**Crystals of space group Pm that contain tellurium: band gaps**

In the following table I have gathered the band gaps of 8 crystals of space group Pm that contain tellurium, which were obtained from LAK calculations carried out in VASP. All calculations were done on structures that had previously been relaxed with r2SCAN. Unlike the other columns, the mean atomic mass was not calculated but taken from the formula of each crystal.

| crystal | band gap (eV) | mean atomic mass (u) |
|---|---|---|
| Mg6TeSe3S2 | 2.8 | 47.9 |
| Mg5ZnTeSe3S2 | 2.4 | 51.3 |
| Mg3Zn3TeSe3S2 | 2.1 | 58.1 |
| MgZn5TeSe3S2 | 1.7 | 65.0 |
| Zn6TeSe3S2 | 1.7 | 68.4 |
| Mg3Zn5Te8 | 2.3 | 88.8 |
| Cd4Te2SeS | 0.8 | 102.0 |
| InGe4Bi3Te10 | 0.3 | 128.2 |

Of all the crystals in the table, Mg6TeSe3S2 has the largest band gap at 2.8 eV, while InGe4Bi3Te10 has the smallest band gap at 0.3 eV. The band gap and the mean atomic mass appear to be inversely linked, since a larger band gap generally comes with a lower mean atomic mass in this set.

Mg3Zn5Te8 does not follow this trend, however: its band gap is larger than that of MgZn5TeSe3S2 (2.3 eV against 1.7 eV), yet its mean atomic mass, 88.8 u, is higher than the 65.0 u of MgZn5TeSe3S2. If the table is split into the 5 crystals that contain magnesium and the others, the mean band gap is 2.3 eV for the first group and 0.9 eV for the second.